## Computed values of formation energy, density of states near the Fermi level and mean nearest-neighbour distance: crystals that contain tungsten

The table lists formation energy, density of states near the Fermi level and mean nearest-neighbour distance for 14 crystals that contain tungsten, calculated with PBEsol in CP2K 2026.2. The mean atomic mass derives from the composition alone and was not part of the calculations.

\begin{tabular}{lrrrr}
\hline
crystal & formation energy (eV/atom) & DOS within 0.2 eV of the Fermi level (states/eV per atom) & mean atomic mass (u) & mean nearest-neighbour distance (Å) \\
\hline
ScPt2W (Amm2) & -0.622 & 0.4 & 154.74 & 2.6698 \\
WSnSe5 (I4mm) & 0.200 & 0.4 & 99.63 & 2.4688 \\
ZrWSe5 (I4mm) & -0.134 & 0.6 & 95.70 & 2.4085 \\
W3MoN4 (P-6m2) & -0.414 & 0.5 & 87.94 & 2.1684 \\
CoW2Si3Ge3 (I4mm) & -0.075 & 0.3 & 80.97 & 2.5272 \\
WMoSiB (P3m1) & -0.133 & 0.7 & 79.67 & 2.3269 \\
NbWSi3Ge (Cm) & -0.403 & 0.3 & 72.27 & 2.6422 \\
TaWO4 (Cmmm) & -2.329 & 0.4 & 71.46 & 1.9830 \\
WMoSi4 (C2/m) & -0.477 & 0.1 & 65.36 & 2.5966 \\
AlWN2 (P3m1) & -0.767 & 0.7 & 59.71 & 1.8969 \\
ZnWO3 (R-3c) & -1.605 & 0.4 & 59.44 & 2.0006 \\
TaWSi2C4 (P3m1) & 0.132 & 0.4 & 58.63 & 1.9425 \\
V2WCN2 (Pm) & -0.745 & 0.3 & 54.29 & 1.9554 \\
VWO5 (I4mm) & -2.176 & 0.3 & 44.97 & 1.8169 \\
\hline
\end{tabular}

Where the mean atomic mass is higher, the mean nearest-neighbour distance is mostly larger as well. An exception is W3MoN4: its mean atomic mass is higher than that of WMoSi4 (87.94 u against 65.36 u), but its mean nearest-neighbour distance is smaller (2.1684 Å against 2.5966 Å). A further exception is ZrWSe5: its mean atomic mass is higher than that of NbWSi3Ge (95.70 u against 72.27 u), yet its mean nearest-neighbour distance is smaller (2.4085 Å against 2.6422 Å).